The table below lists the densities of states near the Fermi level of 15 crystals that contain antimony, calculated with LDA in ABINIT. Mean atomic masses are listed for reference. They follow from the formulas rather than from the calculations.

| crystal | DOS within 0.2 eV of the Fermi level (states/eV per atom) | mean atomic mass (u) |
|---|---|---|
| Ta3Sb (Pm-3n) | 0.335 | 166 |
| BiSb (wurtzite) | 0.348 | 165 |
| BiSb (zinc blende) | 0.506 | 165 |
| InAuSb2 (P3m1) | 0.522 | 139 |
| CuPtSb2 (P-3m1) | 0.350 | 126 |
| CaAuSb (half-Heusler) | 0.071 | 120 |
| CdAgSb (half-Heusler) | 0.306 | 114 |
| In3BSb4 (P-43m) | 0.080 | 105 |
| CuPdSb2 (P-3m1) | 0.395 | 103 |
| InNiSb (half-Heusler) | 0.356 | 98 |
| ZnAgSb (half-Heusler) | 0.296 | 98 |
| GaInSbAs (P3m1) | 0.119 | 95 |
| NiCuSb2 (P-3m1) | 0.370 | 91 |
| MgAgSb (half-Heusler) | 0.159 | 85 |
| GaBSbAs (R3m) | 0.364 | 69 |

The highest density of states near the Fermi level in the set belongs to InAuSb2 (0.522 states/eV per atom), and the lowest belongs to CaAuSb (0.071 states/eV per atom). Whatever the mean atomic mass, the density of states near the Fermi level varies without any evident dependence on it in this set.